All entries are calculated values: the maximum shift of a host atom, outward shift of the neighbours and defect formation energy of 11 point defects in crystals that contain aluminium, computed with LDA using VASP.

| crystal | crystal structure | defect | max. shift of a host atom (Å) | mean outward shift of neighbours (Å) | defect formation energy (eV) |
|---|---|---|---|---|---|
| Al5GaN6 | Cm | Ga-on-Al antisite (site 1 of 5), cell of 36 atoms | 0.053 | 0.043 | 1.899 |
| HfAl2W3C2 | P3m1 | Hf-on-W antisite (site 3 of 3), cell of 32 atoms | 0.080 | 0.027 | -1.641 |
| AlN | wurtzite | N-on-Al antisite, cell of 36 atoms | 0.209 | 0.024 | 13.018 |
| TiTaAl6 | Cmmm | Ti-on-Al antisite (site 3 of 3), +1.5% biaxial strain in the (001) plane, cell of 32 atoms | 0.052 | 0.004 | 0.415 |
| NbAlCo6 | P4/mmm | Al vacancy, cell of 31 atoms | 0.081 | -0.072 | 4.054 |
| AlRe2B2 | Cmmm | B vacancy, cell of 24 atoms | 0.105 | -0.104 | -0.774 |
| AlIr | CsCl type | Ir vacancy, cell of 31 atoms | 0.121 | -0.121 | 1.284 |
| AlInO3 | R32 | Al-on-In antisite, cell of 40 atoms | 0.233 | -0.170 | -3.609 |
| AlRu3 | Fm-3m | Ru vacancy (next to 4 Al and 4 Ru), cell of 31 atoms | 0.269 | -0.204 | 0.303 |
| Al4GaAs5 | Imm2 | As vacancy (next to 2 Al and 2 Ga), cell of 29 atoms | 0.312 | -0.275 | 3.661 |
| AlGa3Sb4 | R3m | Ga vacancy (site 1 of 3), cell of 31 atoms | 0.404 | -0.303 | 1.922 |

Among these crystals, the Ga vacancy in AlGa3Sb4 has the largest maximum shift of a host atom (0.404 Å) and the Ti-on-Al antisite in TiTaAl6 the smallest maximum shift of a host atom (0.052 Å). A larger maximum shift of a host atom is, for most entries, accompanied by a smaller outward shift of the neighbours. Compared with the Ti-on-Al antisite in TiTaAl6, the Hf-on-W antisite in HfAl2W3C2 combines a larger maximum shift of a host atom (0.080 Å versus 0.052 Å) with a larger outward shift of the neighbours (0.027 Å versus 0.004 Å), contrary to the tendency stated above. Averaged over the 3 crystals that contain gallium, the maximum shift of a host atom is 0.256 Å. For the remaining crystals the mean is 0.144 Å. Defect energies are for neutral defects, with atoms exchanged with the pure elements.